## A data brief on crystals of space group P6_3/mmc: density, mean nearest-neighbour distance, formation energy and bulk modulus

This brief collects calculated values of density, mean nearest-neighbour distance, formation energy and bulk modulus for 12 crystals of space group P6_3/mmc. All calculations were done with PET-OMAD-S in UPET.

| crystal | density (g/cm³) | mean nearest-neighbour distance (Å) | formation energy (eV/atom) | bulk modulus (GPa) |
|---|---|---|---|---|
| K3Sb | 2.4 | 3.50 | −0.408 | 12 |
| Li3As | 2.5 | 2.53 | −0.713 | 34 |
| Na3Sb | 2.7 | 3.11 | −0.432 | 20 |
| Li9Ge4 | 3.0 | 2.57 | −0.365 | 35 |
| Li3Sb | 3.1 | 2.68 | −0.648 | 29 |
| LiAlGa | 3.5 | 2.66 | −0.178 | 53 |
| Mg2Ag | 4.3 | 2.85 | 0.172 | 42 |
| Li2CuAs | 4.3 | 2.49 | −0.513 | 54 |
| Ti3SiC2 | 4.6 | 2.19 | −0.930 | 182 |
| LiMg2Pt | 6.0 | 2.65 | −0.482 | 64 |
| AlMo3C2 | 7.7 | 2.22 | −0.127 | 212 |
| Ag3As | 9.1 | 2.63 | 0.136 | 90 |

Crystals with a higher density tend to have a higher bulk modulus as well. The trend does not hold for Na3Sb and Li3As. Although Na3Sb has a higher density (2.7 g/cm³ versus 2.5 g/cm³), its bulk modulus is lower, at 20 GPa compared with 34 GPa. Along the group series Li3Sb 29 GPa, Na3Sb 20 GPa, K3Sb 12 GPa, the bulk modulus decreases without a break.